The data set contains 12 selenium vacancies in crystals that contain sulfur. For each, the defect formation energy, outward shift of the neighbours and maximum shift of a host atom were calculated with PBE+D3(BJ), using GPAW.

| crystal | crystal structure | defect | defect formation energy (eV) | mean outward shift of neighbours (Å) | max. shift of a host atom (Å) |
|---|---|---|---|---|---|
| Mo2Se3S | P3m1 | Se vacancy (site 3 of 3), cell of 23 atoms | 3.08 | −0.032 | 0.044 |
| WMo3Te2Se3S3 | Pm | Se vacancy (site 3 of 3), cell of 23 atoms | 3.19 | −0.034 | 0.050 |
| SnSeS | P3m1 | Se vacancy (site 2 of 2), cell of 23 atoms | 1.33 | −0.001 | 0.628 |
| Ti2SeS3 | P3m1 | Se vacancy, cell of 23 atoms | 1.22 | 0.244 | 0.760 |
| MoSeS | Cm | Se vacancy (site 2 of 3), cell of 26 atoms | 2.85 | −0.024 | 0.089 |
| Nb2TeSeS2 | P3m1 | Se vacancy, cell of 23 atoms | 2.60 | 0.193 | 0.261 |
| In4Se3S | P3m1 | Se vacancy (site 2 of 3), cell of 31 atoms | 2.29 | −0.268 | 0.274 |
| W4Se3S5 | Cm | Se vacancy (site 2 of 3), cell of 23 atoms | 3.05 | −0.068 | 0.082 |
| W2Se3S | P3m1 | Se vacancy (site 1 of 3), cell of 23 atoms | 3.06 | −0.076 | 0.095 |
| NbWSe3S | P3m1 | Se vacancy (site 1 of 3), cell of 23 atoms | 3.42 | −0.071 | 0.089 |
| Ga4Se3S | P3m1 | Se vacancy (site 2 of 3), +2% biaxial strain in the (0001) plane, cell of 31 atoms | 3.00 | −0.184 | 0.187 |
| ZrSeS | P-6m2 | Se vacancy, cell of 23 atoms | 2.15 | 0.228 | 0.528 |

In general, a higher defect formation energy is accompanied by a smaller maximum shift of a host atom, with some exceptions. The Se vacancy in NbWSe3S and the Se vacancy in Mo2Se3S run against the tendency: with a defect formation energy of 3.42 eV against 3.08 eV, the Se vacancy in NbWSe3S has the higher defect formation energy, whereas its maximum shift of a host atom, 0.089 Å against 0.044 Å, is larger. The Se vacancy in NbWSe3S shows the highest defect formation energy in the set, 3.42 eV, while the Se vacancy in Ti2SeS3 shows the lowest, 1.22 eV. For the 4 crystals that contain tungsten, the defect formation energy averages 3.18 eV. The other crystals average 2.31 eV. Defect energies are given for neutral defects, with atoms exchanged with the pure elements.